# Formation energy and band gap of crystals of three elements

The table lists the formation energy and band gap of 8 crystals of three elements, calculated with PBE in CP2K 2026.2.

```
crystal            formation energy (eV/atom)  band gap (eV)
Ti2CoMo (P2/m)                          −0.08            0.0
HfW5N6 (P-6m2)                          −0.23            0.0
ZrNb2C (P6_3/mmc)                       −0.31            0.0
Al3As2N (I-4m2)                         −0.50            0.2
PtSnSe (P2_13)                          −0.52            0.4
NaScPd2 (P4/mmm)                        −0.60            0.0
ZnSiO3 (C2/m)                           −2.05            2.8
CaZnF4 (P4/mmm)                         −2.99            4.1
```

A larger band gap mostly goes with a lower formation energy. Compared with NaScPd2, Al3As2N has the larger band gap (0.2 eV against 0.0 eV) and still the higher formation energy (−0.50 eV/atom against −0.60 eV/atom).